**Surface energy and ionisation energy for films that contain oxygen: calculated values**

Listed below are 12 films that contain oxygen with their surface energy and ionisation energy. All values were calculated with PBEsol in GPAW.

```
crystal        crystal structure    film  surface energy (J/m²)  ionisation energy (eV)
Ti2N2O(010)               Cmc2_1   9.0 Å                    1.4                     4.7
TaAlO4(010)                 C2/c  15.0 Å                    1.8                     7.0
Mg2CdO3(100)                C2/m  13.2 Å                    0.7                     4.8
ZnSiO3(100)                 C2/m  17.6 Å                    1.7                     6.3
WO3(100)                  P4/ncc   7.9 Å                    0.9                     8.6
HfTiO4(100)                 C2/m  12.1 Å                    0.9                     7.4
YNbO4(001)                  P2/c   7.9 Å                    1.0                     7.2
Ca4SbAsO(100)               I4mm   4.6 Å                    0.7                     2.7
Al2O3(11-20)                 R3m   9.0 Å                    1.6                     6.7
CoSbO4(110)                 Imma   8.4 Å                    1.1                     5.7
Mg2SnO4(010)                Pbam   4.9 Å                    1.1                     6.2
Al4GeO8(001)                C2/m   7.6 Å                    1.5                     6.7
```

The ionisation energy is highest for WO3(100) (8.6 eV) and lowest for Ca4SbAsO(100) (2.7 eV). In this table, the surface energy does not follow the ionisation energy in any clear way. ZnSiO3(100) and Mg2SnO4(010) have nearly the same ionisation energy (6.3 eV and 6.2 eV), but clearly different surface energies: 1.7 J/m² and 1.1 J/m².